Calculations with PET-OMAD-S in UPET 0.3.1 were carried out for 12 crystals that contain silicon. The table gives the resulting elastic constant C11 and formation energy.

```
crystal             C11 (GPa)  formation energy (eV/atom)
Mg2SiSnN4 (I-4)           221                      -0.841
ZrPd4Si (P-6)             240                      -0.690
Zr2ZnCuSi4 (P-4m2)        230                      -0.596
TaVSi2As2 (P4mm)          258                      -0.552
TiAgSi2 (P4/nmm)          200                      -0.336
PdSi2 (fluorite)          147                      -0.289
SiP2 (Pa-3)               205                      -0.198
Ta3SiGe2 (P-3m1)          227                      -0.048
Si5Ge6Sn (P-4m2)          130                       0.035
Si9Sn (I-4m2)             143                       0.053
Si4Ge7Sn5 (P3m1)           93                       0.097
SiPb9 (R3m)                45                       0.317
```

Of the crystals in the table, SiPb9 has the highest formation energy at 0.317 eV/atom, and Mg2SiSnN4 the lowest at -0.841 eV/atom. There is a general tendency for the formation energy to be lower in crystals with a higher elastic constant C11. The tendency does not hold for TaVSi2As2 and Mg2SiSnN4: with 258 GPa the elastic constant C11 of TaVSi2As2 is higher than the 221 GPa of Mg2SiSnN4, while the formation energy of TaVSi2As2, -0.552 eV/atom, is higher than that of Mg2SiSnN4, -0.841 eV/atom. The 3 crystals that contain germanium have a mean formation energy of 0.028 eV/atom, compared with -0.348 eV/atom for the remaining ones. For Zr2ZnCuSi4 and Ta3SiGe2, the elastic constant C11 values of 230 GPa and 227 GPa are nearly equal, whereas the formation energy values of -0.596 eV/atom and -0.048 eV/atom are not.